# Crystals that contain aluminium: bulk modulus and shear modulus

Listed below are the bulk modulus and shear modulus of 17 crystals that contain aluminium, as calculated with PBE in VASP. Of the listed quantities, only the mean atomic mass is not a calculated result, since the formula fixes it.

```
crystal             bulk modulus (GPa)  mean atomic mass (u)  shear modulus (GPa)
SrTiAl2O6 (P4/mmm)               183.9                 28.54                117.6
TiAl2PbO6 (P4/mmm)               183.6                 40.50                107.7
AlInO3 (P6_3/mmc)                182.7                 37.96                 88.3
YAlN2 (R3m)                      129.1                 35.98                 22.8
YAlIn2N4 (Cm)                    127.6                 50.19                 50.4
AlB2P3 (Imm2)                    124.6                 23.59                 93.8
Al2PN (Pmc2_1)                   121.9                 24.74                 66.0
Ti2AlGa (Cmmm)                   116.1                 48.11                 70.9
Al2AsP (R3m)                      74.6                 39.96                 43.3
Al4SbAsP2 (Amm2)                  67.9                 45.82                 39.3
Al3SbAs2 (P3m1)                   59.5                 58.76                 35.0
AlInSe3 (P6_3/mmc)                59.3                 75.74                 21.8
AlGaIn2As3P (Pmm2)                58.6                 72.76                 33.1
AlIn2As3 (I-4m2)                  54.2                 80.23                 29.2
Al3InSb2As2 (Cmm2)                53.0                 73.64                 30.0
AlGaAg2Se4 (I-4)                  51.6                 78.54                 17.8
AlGa2Sb2As (Imm2)                 50.5                 80.81                 31.3
```

- On the whole, bulk modulus follows shear modulus: where the shear modulus is higher, the bulk modulus tends to be higher.
- Against this tendency, Al4SbAsP2 has a higher shear modulus than YAlN2 (39.3 GPa against 22.8 GPa) but a lower bulk modulus (67.9 GPa against 129.1 GPa).
- The highest shear modulus in the table belongs to SrTiAl2O6, at 117.6 GPa, and the lowest to AlGaAg2Se4, at 17.8 GPa.
- For the crystals that contain oxygen, 3 in number, the mean shear modulus is 104.5 GPa. The rest come to 41.8 GPa.

Calculations of this kind do not show whether all of these crystals can be made. Some of them exist only on paper.